The table lists the bulk modulus and longitudinal speed of sound of 10 crystals of the CsCl type, calculated with PET-OMAD-S in UPET.

| crystal | bulk modulus (GPa) | longitudinal speed of sound (km/s) |
|---|---|---|
| MnSi | 233 | 7.5 |
| TaMo | 215 | 4.5 |
| VCr | 210 | 6.0 |
| ScIr | 164 | 4.5 |
| BeAu | 153 | 4.0 |
| LaAu | 74 | 2.9 |
| LaCu | 63 | 3.3 |
| BaHg | 27 | 2.4 |
| BaZn | 23 | 2.9 |
| BaCd | 23 | 2.6 |

- MnSi has the highest longitudinal speed of sound in the table (7.5 km/s), and BaHg has the lowest longitudinal speed of sound (2.4 km/s).
- Crystals with a higher bulk modulus tend to have a higher longitudinal speed of sound.
- For BaHg and BaZn the trend does not hold: BaHg has the higher bulk modulus (27 GPa, 23 GPa for BaZn), and its longitudinal speed of sound of 2.4 km/s is lower than the 2.9 km/s of BaZn.
- Crystals that contain barium (3 in total) show a mean longitudinal speed of sound of 2.6 km/s, compared with 4.7 km/s for the others.
- Moving down the group, the longitudinal speed of sound drops without interruption (BaZn 2.9 km/s, BaCd 2.6 km/s, BaHg 2.4 km/s).